## Computed formation energy, minimum direct gap and mean nearest-neighbour distance for crystals of four elements

We ran WC in SIESTA on 20 crystals of four elements. What came out is the formation energy, minimum direct gap and mean nearest-neighbour distance you see in the table.

| crystal | formation energy (eV/atom) | minimum direct gap (eV) | mean nearest-neighbour distance (Å) |
|---|---|---|---|
| BaTi2PbO6 (P4/mmm) | -3.0099 | 1.93 | 2.1324 |
| Ga2InAs2P (P3m1) | -0.2858 | 0.27 | 2.4507 |
| KLaZr2O6 (Amm2) | -3.3842 | 3.27 | 2.1969 |
| Zr2SnPb3O9 (Cmmm) | -2.1814 | 2.47 | 2.2033 |
| Hf2TiSnO8 (I-42m) | -2.9731 | 1.88 | 1.9808 |
| MgZn4CdO6 (R3) | -1.7412 | 0.96 | 1.9830 |
| SrCaZr2O6 (I-42m) | -3.4856 | 3.70 | 2.1715 |
| Cs2GeSnI6 (P4/m) | -1.2283 | 0.24 | 3.1696 |
| TaNbAg2O6 (R-3) | -2.0476 | 1.49 | 2.0700 |
| Sr2ZrTiO6 (I4/m) | -3.4632 | 2.66 | 2.1016 |
| Zr2SiGeO8 (I-4) | -2.9284 | 4.04 | 1.8013 |
| Sr2MgB2S6 (C2/m) | -1.3108 | 1.58 | 2.1117 |
| BaSrTi2O6 (Cm) | -3.4795 | 2.25 | 2.0666 |
| ZnCu2SiS4 (I-4) | -0.6634 | 1.80 | 2.2128 |
| KMg2ScF8 (Cm) | -3.5368 | 5.28 | 2.0180 |
| SrCdPF (P4/nmm) | -1.9920 | 1.38 | 2.5777 |
| Zn4CdSnO6 (R3) | -1.4478 | 1.55 | 2.0134 |
| Sr2ZrHfO6 (P4/mmm) | -3.4973 | 3.66 | 2.2271 |
| BaSrZr2O6 (Cmmm) | -3.5779 | 3.28 | 2.2154 |
| Sr2ZrTiO6 (Amm2) | -3.4352 | 2.42 | 2.1320 |

The formation energy runs from -3.5779 eV/atom for BaSrZr2O6 up to -0.2858 eV/atom for Ga2InAs2P. Put the formation energy next to the minimum direct gap. Mostly, when one goes up, the other goes down. The trend isn't perfect. Compare Zr2SiGeO8 with BaSrTi2O6. Formation energy: -2.9284 eV/atom and -3.4795 eV/atom. Minimum direct gap: 4.04 eV and 2.25 eV. So Zr2SiGeO8 has the higher formation energy, but its minimum direct gap is larger.